Results for crystals of space group P6/mmm: shear modulus, elastic constant C33 and bulk modulus

We calculated shear modulus, elastic constant C33 and bulk modulus for 9 crystals of space group P6/mmm with PBEsol in the unnamed code, and the results are collected in the table below.

| crystal | shear modulus (GPa) | C33 (GPa) | bulk modulus (GPa) |
|---|---|---|---|
| NaHg2 | 14.2 | 52.5 | 34.6 |
| ScNbB4 | 247.0 | 435.8 | 248.7 |
| WSe3 | 31.4 | 163.4 | 61.7 |
| Mn3Ge2Sn | 88.5 | 251.8 | 143.1 |
| LaH2F | 22.5 | 239.6 | 59.4 |
| BaPd5 | 49.5 | 227.3 | 122.4 |
| ThCo2H2 | 39.2 | 224.9 | 161.2 |
| WS3 | 41.7 | 217.0 | 78.5 |
| LiCu2 | 23.0 | 218.0 | 88.8 |

Sorting by shear modulus mostly sorts by bulk modulus as well: crystals with a higher shear modulus generally show a higher bulk modulus. BaPd5 goes against this: its shear modulus is higher than that of ThCo2H2 (49.5 GPa against 39.2 GPa), yet its bulk modulus is lower (122.4 GPa against 161.2 GPa).